Crystals of two elements compared by density and mean nearest-neighbour distance

The table below gathers 11 crystals of two elements and gives their density and mean nearest-neighbour distance, all calculated with PET-OMat-S in UPET.

| crystal | structure | density (g/cm³) | mean nearest-neighbour distance (Å) |
|---|---|---|---|
| CuRh | NiAs type | 10.48 | 2.64 |
| In3Pd5 | Pbam | 10.56 | 2.77 |
| AgBr | zinc blende | 4.96 | 2.73 |
| MoC | rock salt | 8.61 | 2.18 |
| Fe3Sn | P6_3/mmc | 8.55 | 2.55 |
| AgF | rock salt | 6.66 | 2.51 |
| CoH | rock salt | 7.88 | 1.85 |
| InFe | P6/mmm | 7.72 | 2.67 |
| Al2Ni3 | P4/mmm | 6.50 | 2.47 |
| AgAu3 | C2/m | 16.21 | 2.93 |
| BaSi2 | I4/mmm | 4.40 | 2.88 |

Comparing the mean nearest-neighbour distance with the density reveals no obvious pattern among these crystals. At one end of the range stands AgAu3, whose mean nearest-neighbour distance of 2.93 Å is the largest here. At the other end is CoH, with 1.85 Å.